## Computed minimum direct gaps for crystals of the CdI2 type

In GPAW 26.7.0, with SCAN, the minimum direct gaps were calculated for 6 crystals of the CdI2 type, and the table reports the results. Before these calculations, all structures were relaxed with PBE+D3(BJ). From the formula alone follows the mean atomic mass, which is therefore not a calculated quantity.

```
crystal,mean atomic mass (u),minimum direct gap (eV)
HfS2,80.87,2.109
PtS2,86.40,0.939
SnO2,50.24,2.301
HfSe2,112.14,1.639
SnSe2,92.22,1.131
SnS2,60.94,2.080
```

At 2.301 eV, the minimum direct gap of SnO2 is the largest in the set. That of PtS2, 0.939 eV, is the smallest. Crystals with a larger minimum direct gap mostly have a lower mean atomic mass. Compare HfSe2 and PtS2. Although the minimum direct gap of HfSe2 is larger (1.639 eV against 0.939 eV), its mean atomic mass (112.14 u) is higher than the 86.40 u of PtS2. Down one group of the periodic table, the series SnO2 2.301 eV, SnS2 2.080 eV, SnSe2 1.131 eV shows a minimum direct gap that decreases at each step.